Calculated change in volume per atom, maximum gap near the Fermi level and maximum atomic spin moment of iron-doped crystals that contain oxygen

For 15 iron-doped crystals that contain oxygen, change in volume per atom, maximum gap near the Fermi level and maximum atomic spin moment were computed. The method was PBEsol, and the program was VASP. The table shows the results.

| crystal | crystal structure | defect | change in volume (%) | max. gap near the Fermi level (eV) | max. spin moment of an atom (μB) |
|---|---|---|---|---|---|
| SiO2 | P6_322 | Fe-doped, cell of 36 atoms | 1.29 | 2.377 | 3.13 |
| Mg2SiSnO6 | R3 | Fe-doped, cell of 40 atoms | 0.89 | 1.241 | 1.73 |
| ZnSiO3 | R32 | Fe-doped, cell of 40 atoms | 1.38 | 1.139 | 1.71 |
| BaZrO3 | cubic perovskite | Fe-doped, cell of 40 atoms | -2.15 | 1.021 | 3.29 |
| BaTiO3 | R3m | Fe-doped, cell of 35 atoms | -2.46 | 0.939 | 1.69 |
| MgZnO2 | Pmn2_1 | Fe-doped, +1% biaxial strain in the (001) plane, cell of 32 atoms | 0.10 | 0.912 | 3.53 |
| Mg3CdO4 | P4/mmm | Fe-doped, −2% biaxial strain in the (001) plane, cell of 32 atoms | 0.24 | 0.892 | 3.53 |
| SiGeO4 | C222_1 | Fe-doped, cell of 24 atoms | 1.58 | 0.891 | 3.03 |
| Sr4PtO6 | R-3c | Fe-doped, cell of 44 atoms | -1.01 | 0.730 | 1.74 |
| BaSrTi2O6 | R3m | Fe-doped, cell of 30 atoms | -2.57 | 0.665 | 1.66 |
| Ba3Mn2O8 | R-3m | Fe-doped, cell of 26 atoms | -0.03 | 0.523 | 2.16 |
| Mg3MnO4 | Pm-3m | Fe-doped, cell of 32 atoms | -0.68 | 0.506 | 4.25 |
| MgMnO2 | C2/m | Fe-doped, cell of 32 atoms | -0.62 | 0.408 | 4.35 |
| MnO | R-3m | Fe-doped, −3.6% biaxial strain in the (0001) plane, cell of 28 atoms | -0.37 | 0.399 | 4.25 |
| NiWO4 | P2/c | Fe-doped, cell of 24 atoms | 1.02 | 0.292 | 3.73 |

Sorting by maximum gap near the Fermi level gives no clear order in the change in volume per atom. Fe-doped SiGeO4 has the largest change in volume per atom in the table, 1.58 %. The smallest change in volume per atom belongs to Fe-doped BaSrTi2O6, with -2.57 %. The crystals that contain barium number 4. Their change in volume per atom is -1.80 % on average, against 0.35 % for the others.